For 10 selenium-doped crystals, gap between filled and empty levels, maximum atomic spin moment and change in volume per atom were computed with PBE, using the unnamed code, and are collected below.

\begin{tabular}{lrrrrr}
\hline
crystal & crystal structure & defect & gap between filled and empty levels (eV) & max. spin moment of an atom (μB) & change in volume (\%) \\
\hline
K2PdBr4 & P4/mmm & Se-doped, cell of 28 atoms & 0.1 & 0.32 & 0.14 \\
Cs2RbF3 & Fmmm & Se-doped, −1.2\% biaxial strain in the (110) plane, cell of 30 atoms & 0.4 & 0.70 & 3.39 \\
MnS & Cmc2\_1 & Se-doped, cell of 32 atoms & 1.4 & 3.87 & 1.03 \\
Cs2PtCl6 & Fm-3m & Se-doped, cell of 36 atoms & 0.0 & 0.44 & 0.43 \\
Cs2SnI3Br3 & Fmm2 & Se-doped, cell of 36 atoms & 0.4 & 0.38 & 0.57 \\
AuBr & Fddd & Se-doped, +2\% biaxial strain in the (110) plane, cell of 32 atoms & 0.4 & 0.34 & -0.68 \\
CsCu2I3 & Cmcm & Se-doped, cell of 24 atoms & 0.1 & 0.17 & -1.18 \\
BaSrCa2N2Cl2 & R3m & Se-doped, cell of 32 atoms & 0.0 & 0.27 & 0.59 \\
NaLiBrCl & R3m & Se-doped, −1.5\% biaxial strain in the (0001) plane, cell of 28 atoms & 0.0 & 0.48 & 0.88 \\
MnCd2S3 & P3m1 & Se-doped, cell of 24 atoms & 0.3 & 4.19 & 1.13 \\
\hline
\end{tabular}

- Crystals with a larger change in volume per atom tend to have a larger maximum atomic spin moment as well, though not in every case.
- An exception is Se-doped BaSrCa2N2Cl2 against Se-doped Cs2PtCl6. Its change in volume per atom is larger (0.59 % against 0.43 %), yet its maximum atomic spin moment is smaller (0.27 μB against 0.44 μB).
- Looking down the maximum atomic spin moment column, the values run from 0.17 μB for Se-doped CsCu2I3 to 4.19 μB for Se-doped MnCd2S3.